In the following table I have gathered the density of states near the Fermi level and work function of 6 films with (111) faces, which were obtained from LDA calculations carried out in PySCF. For the structures, I used geometries that had been relaxed earlier with PBEsol.

```json
[
  {"crystal": "Li3As(111)", "crystal structure": "Cu3Au type", "film": "11.4 Å", "DOS within 0.2 eV of the Fermi level (states/eV per atom)": 0.4, "work function (eV)": 4.02},
  {"crystal": "Fe3Ge(111)", "crystal structure": "Cu3Au type", "film": "8.3 Å", "DOS within 0.2 eV of the Fermi level (states/eV per atom)": 0.7, "work function (eV)": 4.97},
  {"crystal": "Ta6Au(111)", "crystal structure": "–", "film": "13 Å, Au at the surface", "DOS within 0.2 eV of the Fermi level (states/eV per atom)": 1.2, "work function (eV)": 5.00},
  {"crystal": "Ta(111)", "crystal structure": "–", "film": "13 Å, Ta at the surface", "DOS within 0.2 eV of the Fermi level (states/eV per atom)": 1.2, "work function (eV)": 4.28},
  {"crystal": "Pt(111)", "crystal structure": "fcc", "film": "18.1 Å", "DOS within 0.2 eV of the Fermi level (states/eV per atom)": 1.9, "work function (eV)": 6.09},
  {"crystal": "Ni(111)", "crystal structure": "fcc", "film": "4.0 Å", "DOS within 0.2 eV of the Fermi level (states/eV per atom)": 1.9, "work function (eV)": 5.31}
]
```

Crystals with a higher density of states near the Fermi level tend to have a larger work function as well, although this is a general tendency and not a strict rule. Not all crystals fit this pattern, as the case of Ta(111) and Fe3Ge(111) shows: the density of states near the Fermi level of Ta(111) is higher (1.2 states/eV per atom against 0.7 states/eV per atom), while its work function is smaller (4.28 eV against 4.97 eV).